# Values of mean nearest-neighbour distance, ionisation energy, surface energy and minimum direct gap for films that contain tin

We calculated mean nearest-neighbour distance, ionisation energy, surface energy and minimum direct gap for 20 films that contain tin. The method was PBEsol and the program was Quantum ESPRESSO 7.5. The results are collected in the table below.

```
crystal	crystal structure	film	mean nearest-neighbour distance (Å)	ionisation energy (eV)	surface energy (J/m²)	minimum direct gap (eV)
Sn3Se2S(10-10)	P-3m1	10.8 Å	2.76	4.54	0.4	0.214
SnTe(001)	rock salt	15.7 Å	3.02	4.13	0.3	0.219
Ba2Sn(010)	Pnma	11.1 Å	3.42	2.49	0.5	0.230
SnGeSiC(11-20)	P3m1	7.4 Å	2.05	4.61	0.9	0.271
PtSnS4(110)	Imma	5.1 Å	2.35	5.65	0.6	0.375
GeSnPbC(11-20)	P3m1	8.1 Å	2.29	4.52	0.5	0.476
Si6SnC(11-20)	R3m	3.7 Å	2.12	4.74	0.9	0.560
SnPb2Te2Se(11-20)	P-3m1	8.9 Å	2.91	4.60	0.3	0.717
Sn3PbO8(010)	Cmmm	6.8 Å	2.03	7.66	0.9	0.722
Sn5Se4S(11-20)	R-3m	8.4 Å	2.73	4.55	0.3	0.749
Li2SnN2(10-11)	P-3m1	10.0 Å	2.00	3.05	1.4	0.790
Sn2SeS(11-20)	R-3m	8.3 Å	2.67	4.56	0.3	0.820
Mg2Sn(111)	antifluorite	15.6 Å	2.88	3.36	0.5	0.928
SnO2(110)	rutile	6.8 Å	2.01	7.78	1.0	1.224
ZnSnP2(110)	I-42d	4.0 Å	2.35	5.39	0.7	1.467
GeSnO4(100)	P-42_1m	9.2 Å	1.90	7.98	1.1	1.663
HfSnO4(010)	P2_1/c	9.6 Å	2.01	7.86	1.4	2.443
SnSiO4(110)	C222_1	15.3 Å	1.69	8.32	0.5	2.774
Cs2SnCl6(111)	Fm-3m	6.0 Å	2.69	6.85	0.1	2.945
CsRbSnF6(11-20)	P3m1	9.3 Å	2.18	8.16	0.3	5.073
```

Of all the crystals here, Ba2Sn(010) has the largest mean nearest-neighbour distance, with 3.42 Å. The smallest mean nearest-neighbour distance is found for SnSiO4(110), with 1.69 Å. On the whole, a higher surface energy goes with a smaller mean nearest-neighbour distance in this table. A few crystals may not follow this. Ba2Sn(010) and Cs2SnCl6(111) go against this tendency. Ba2Sn(010) has the higher surface energy of the two (0.5 J/m² and 0.1 J/m²), but its mean nearest-neighbour distance of 3.42 Å is larger than that of Cs2SnCl6(111), which is 2.69 Å.